# Density of states near the Fermi level, distance to the site's neighbours and change in volume per atom computed for point defects in crystals that contain aluminium

The density of states near the Fermi level, distance to the site's neighbours and change in volume per atom of 18 point defects in crystals that contain aluminium are given in the table. All of them were obtained from calculations with r2SCAN in VASP.

```
crystal      crystal structure                                                              defect  DOS within 0.4 eV of the Fermi level (states/eV per atom)  mean distance to neighbours (Å)  change in volume (%)
Ti3Al2Mo3C4               P3m1                                                              25% Sn                                                       0.44                             2.99                   2.0
Al4Ag3                     R3m                                          Hg-doped, cell of 28 atoms                                                       0.26                             2.90                   1.4
BaAl4                   I4/mmm                                          Zn-doped, cell of 25 atoms                                                       0.24                             2.65                  −0.8
Al3NiPt                   P3m1                                          Mn-doped, cell of 30 atoms                                                       0.26                             2.65                   1.6
ZrAl3                   I4/mmm                                          Sc-doped, cell of 32 atoms                                                       0.24                             2.90                   0.1
Al2Cu                    P-3m1  Sn-doped, +2% biaxial strain in the (0001) plane, cell of 27 atoms                                                       0.26                             2.87                   0.3
BaAlSi                   P-6m2                                          La-doped, cell of 24 atoms                                                       0.44                             3.48                  −2.5
Al4PN3                    P3m1                                          Te-doped, cell of 32 atoms                                                       0.08                             2.60                   1.2
Ta2Al5Ag                P4/mmm                                          Pt-doped, cell of 32 atoms                                                       0.43                             2.94                  −0.3
AlRu                 CsCl type                                                              25% Gd                                                       0.49                             2.76                  16.5
Hf2Al4C5                  R-3m                                           N-doped, cell of 33 atoms                                                       0.07                             2.05                  −1.0
Al5Rh2Ru3                 C2/m                                                              20% Sn                                                       0.25                             2.64                   5.2
AlB2                    P6/mmm                                          Fe-doped, cell of 24 atoms                                                       0.16                             2.34                  −2.4
Mg16ScAl12               I-43m                                          Ag-doped, cell of 29 atoms                                                       0.36                             3.25                  −0.7
Al7CuRu8                I4/mmm                                          In-doped, cell of 32 atoms                                                       0.81                             2.66                   1.7
AlMoB                     Cmcm                                          Sn-doped, cell of 30 atoms                                                       0.23                             2.48                   1.9
Ta3AlC2               P6_3/mmc                                                             5.56% W                                                       0.20                             2.20                  −0.3
Al4Ni3                    R-3m                                                            16.7% Au                                                       0.48                             2.75                   4.9
```

The distance to the site's neighbours is largest for La-doped BaAlSi (3.48 Å) and smallest for N-doped Hf2Al4C5 (2.05 Å). On the whole, the distance to the site's neighbours goes up with the density of states near the Fermi level: where the density of states near the Fermi level is higher, the distance to the site's neighbours is mostly larger too. The tendency does not hold for In-doped Al7CuRu8 and Ag-doped Mg16ScAl12. Although In-doped Al7CuRu8 has a higher density of states near the Fermi level (0.81 states/eV per atom against 0.36 states/eV per atom), its distance to the site's neighbours (2.66 Å) is smaller than that of Ag-doped Mg16ScAl12 (3.25 Å). Among the 3 crystals that contain carbon, the distance to the site's neighbours averages 2.41 Å, while the other crystals average 2.79 Å.